We calculate the effective hole mass and elastic constant C12 of 11 crystals of space group P6_3mc with PBE in VASP, and the table below gives the results.

```
crystal   hole mass (mₑ)  C12 (GPa)
ZnO                 0.37     110.20
SiC                 0.61     103.78
Ga2InN3             0.23      95.66
GeSiC2              0.53      94.39
SiPbC2              0.26      73.20
CdS                 0.31      46.19
MgCd2S3             0.47      44.97
ZnHgS2              0.16      43.70
Ga2InP3             0.21      42.69
MgZnSe2             0.34      38.73
Mg3Te2Se            0.62      29.60
```

The elastic constant C12 is highest for ZnO, at 110.20 GPa, and lowest for Mg3Te2Se, at 29.60 GPa. No clear tendency connects elastic constant C12 and effective hole mass in the table. The elastic constant C12 of Ga2InN3 is 95.66 GPa and that of GeSiC2 is 94.39 GPa, almost the same, yet the effective hole mass differs clearly, 0.23 mₑ against 0.53 mₑ.